Volume per atom and estimated Vickers hardness for a set of crystals that contain indium

For 7 crystals that contain indium, the volume per atom and estimated Vickers hardness were calculated with r2SCAN, using VASP 6.6.1, and are collected in the table below.

| crystal | structure | volume per atom (Å³) | estimated Vickers hardness (GPa) |
|---|---|---|---|
| In3SbAs2 | I-4m2 | 30.7 | 3.8 |
| Ga2InAs2P | Imm2 | 23.6 | 6.4 |
| AlIn2Sb3 | P3m1 | 33.2 | 3.8 |
| GaIn5As6 | P31m | 27.5 | 4.7 |
| InP | P4_2/mnm | 27.1 | 3.6 |
| Al2GaInN4 | P-4m2 | 11.8 | 15.0 |
| AlGaIn2As2P2 | Fmm2 | 24.2 | 5.9 |

There is a general trend in the table. When the volume per atom is larger, the estimated Vickers hardness is in most cases lower. Not every pair follows the tendency. In3SbAs2 has the larger volume per atom (30.7 Å³, compared with 27.1 Å³ for InP), yet its estimated Vickers hardness is higher (3.8 GPa, compared with 3.6 GPa). With 33.2 Å³, the volume per atom of AlIn2Sb3 is the largest in the table. The volume per atom of Al2GaInN4, 11.8 Å³, is the smallest.